# Density and lattice parameter a of crystals of the CsCl type

The table below lists the density and lattice parameter a of 16 crystals of the CsCl type, as calculated with PBE in VASP. No calculation enters the mean atomic mass, which is determined by the formula of each crystal.

\begin{tabular}{lrrr}
\hline
crystal & mean atomic mass (u) & density (g/cm³) & a (Å) \\
\hline
ZrTa & 136 & 11.09 & 3.44 \\
ScPt & 120 & 11.04 & 3.31 \\
CdI & 120 & 6.34 & 3.97 \\
NbTe & 110 & 9.09 & 3.43 \\
IrF & 106 & 13.38 & 2.97 \\
BaSc & 91 & 3.90 & 4.26 \\
ZnAg & 87 & 8.91 & 3.18 \\
AgCl & 72 & 5.91 & 3.43 \\
NiGe & 66 & 8.25 & 2.98 \\
TiSe & 63 & 6.39 & 3.21 \\
LiAg & 57 & 5.87 & 3.19 \\
RbSi & 57 & 2.77 & 4.08 \\
ZrF & 55 & 6.07 & 3.11 \\
GaF & 44 & 4.65 & 3.16 \\
BeAs & 42 & 4.95 & 3.04 \\
NaCr & 37 & 2.49 & 3.69 \\
\hline
\end{tabular}

The mean atomic mass and the density tend to increase together: where the mean atomic mass is higher, the density is mostly higher too. An exception is BaSc compared with ZrF: its mean atomic mass is higher, 91 u against 55 u, yet its density, 3.90 g/cm³, is lower than the 6.07 g/cm³ of ZrF. BaSc has heavier atoms than ZrF and is nevertheless less dense. The explanation lies in the space they occupy, with a volume per atom of 38.8 Å³ compared with 15.1 Å³. CdI and ZnAg likewise depart from the tendency: CdI has the higher mean atomic mass (120 u against 87 u), but its density of 6.34 g/cm³ is lower than that of ZnAg, which is 8.91 g/cm³. A larger volume per atom, 31.3 Å³ against 16.1 Å³, makes CdI less dense than ZnAg, although the atoms of CdI are heavier on average. Among the crystals listed, IrF has the highest density, at 13.38 g/cm³, and NaCr the lowest, at 2.49 g/cm³.